### Calculated electron affinity and band gap of films that contain barium

The table lists 8 films that contain barium with their electron affinity and band gap. All values were calculated with PBE in ABINIT.

| crystal | crystal structure | film | electron affinity (eV) | band gap (eV) |
|---|---|---|---|---|
| BaSnF6(11-20) | R-3 | 11.4 Å | 4.182 | 5.0 |
| BaHCl(100) | P4/nmm | 6.6 Å | 1.347 | 3.2 |
| BaCeO2F2(11-20) | R3m | 4.1 Å | 3.028 | 2.1 |
| BaS(001) | rock salt | 16.1 Å | 2.132 | 2.1 |
| BaSrO2(110) | P4/mmm | 10.9 Å | 1.123 | 1.9 |
| Ba2Te3(110) | I4_1md | 4.7 Å | 3.041 | 1.2 |
| BaTe(110) | rock salt | 7.5 Å | 2.712 | 0.9 |
| Ba2Sn(010) | Pnma | 11.4 Å | 2.247 | 0.2 |

In this table, the band gap and the electron affinity show no clear relation. The band gap is largest for BaSnF6(11-20) (5.0 eV) and smallest for Ba2Sn(010) (0.2 eV).